**Calculation results for point defects in crystals that contain molybdenum, outward shift of the neighbours and maximum shift of a host atom**

The table lists the outward shift of the neighbours and maximum shift of a host atom of 7 point defects in crystals that contain molybdenum. All values were calculated with PET-MAD-S 1.6 in UPET 0.3.1.

```
crystal     crystal structure                                             defect  mean outward shift of neighbours (Å)  max. shift of a host atom (Å)
Zr3Hf2MoN6               Amm2  Hf-on-Zr antisite (site 3 of 3), cell of 24 atoms                                 -0.02                           0.02
WMo2S6                      –          W-on-Mo antisite, sheet, cell of 36 atoms                                  0.00                           0.01
TiNb2Mo2N5               P3m1         Nb vacancy (site 1 of 2), cell of 39 atoms                                  0.07                           0.27
W2MoN3                    R32                        W vacancy, cell of 23 atoms                                  0.08                           0.09
W3MoN4                     Cm          W vacancy (site 3 of 3), cell of 23 atoms                                  0.09                           0.11
TaMoC2                  P-6m2                       Ta vacancy, cell of 35 atoms                                  0.13                           0.15
Mo6SnS8                   R-3                Sn-on-Mo antisite, cell of 30 atoms                                  0.13                           0.53
```

In most pairs of crystals, the one with the larger maximum shift of a host atom also has the larger outward shift of the neighbours. The Nb vacancy in TiNb2Mo2N5 is an exception. Its maximum shift of a host atom is larger than that of the W vacancy in W3MoN4, 0.27 Å against 0.11 Å. Yet its outward shift of the neighbours is smaller, 0.07 Å against 0.09 Å.